# Calculated transverse speed of sound, bulk modulus, Poisson's ratio and longitudinal speed of sound for crystals of two elements

Here are 14 crystals of two elements, each with its transverse speed of sound, bulk modulus, Poisson's ratio and longitudinal speed of sound as calculated by Stillinger-Weber. The calculations were run in LAMMPS.

```
crystal	structure	transverse speed of sound (km/s)	bulk modulus (GPa)	Poisson's ratio	longitudinal speed of sound (km/s)
ZnSe	wurtzite	2.27	62.7	0.3112	4.33
ZnSe	R3m	2.27	62.7	0.3113	4.33
ZnTe	R3m	1.89	51.2	0.3265	3.72
HgTe	wurtzite	1.34	42.3	0.3468	2.76
CdTe	P6_422	1.17	45.0	0.4104	3.01
GaN	zinc blende	4.18	205.8	0.2809	7.57
HgSe	wurtzite	1.51	51.6	0.3373	3.05
CdSe	wurtzite	2.33	53.5	0.2554	4.07
ZnSe	zinc blende	2.26	62.5	0.3118	4.32
ZnSe	P6_3mc	2.27	62.7	0.3115	4.33
HgS	wurtzite	1.78	68.6	0.3420	3.62
ZnS	R3m	2.33	79.9	0.3723	5.16
CdTe	P3_121	0.99	25.2	0.3903	2.33
GaN	wurtzite	4.18	205.8	0.2807	7.57
```

Consider ZnS 5.16 km/s, ZnSe (R3m) 4.33 km/s, ZnTe 3.72 km/s. As one element is replaced by the next heavier member of its group, the longitudinal speed of sound decreases each time. There is a general tendency in the table for a higher transverse speed of sound to go along with a higher longitudinal speed of sound. Compare CdSe and ZnSe (wurtzite): the transverse speed of sound is higher for CdSe (2.33 km/s, against 2.27 km/s), while the longitudinal speed of sound is lower (4.07 km/s, against 4.33 km/s). On average, the longitudinal speed of sound is 2.96 km/s for the 4 crystals that contain tellurium and 4.83 km/s for the remaining ones.